The table lists the electron affinity and ionisation energy of 7 films that contain carbon. All values were calculated with PBEsol in CP2K. The crystal structures were relaxed with PBE beforehand.

\begin{tabular}{lrrrr}
\hline
crystal & crystal structure & film & electron affinity (eV) & ionisation energy (eV) \\
\hline
Si5PbC6(10-10) & P31m & 9.6 Å & 4.5 & 6.053 \\
Si4GeC3(010) & Cm & 8.1 Å & 4.4 & 4.917 \\
WSiC2(11-20) & R3m & 6.2 Å & 4.8 & 4.840 \\
GePb3C2(11-20) & P3m1 & 4.0 Å & 4.2 & 4.661 \\
Al2TeC(11-20) & R3m & 11.0 Å & 4.0 & 4.582 \\
HfTi2Si3C6(010) & Cm & 9.7 Å & 3.8 & 4.397 \\
TaGaC2(11-20) & R3m & 5.2 Å & 3.9 & 3.970 \\
\hline
\end{tabular}

In most cases, a higher ionisation energy goes with a larger electron affinity. Compare Si5PbC6(10-10) with WSiC2(11-20). The ionisation energy of Si5PbC6(10-10) is higher, at 6.053 eV against 4.840 eV. But its electron affinity is smaller, at 4.5 eV against 4.8 eV. The 4 crystals that contain silicon have a mean ionisation energy of 5.052 eV. The others have a mean of 4.404 eV. The ionisation energy is highest for Si5PbC6(10-10), at 6.053 eV, and lowest for TaGaC2(11-20), at 3.970 eV.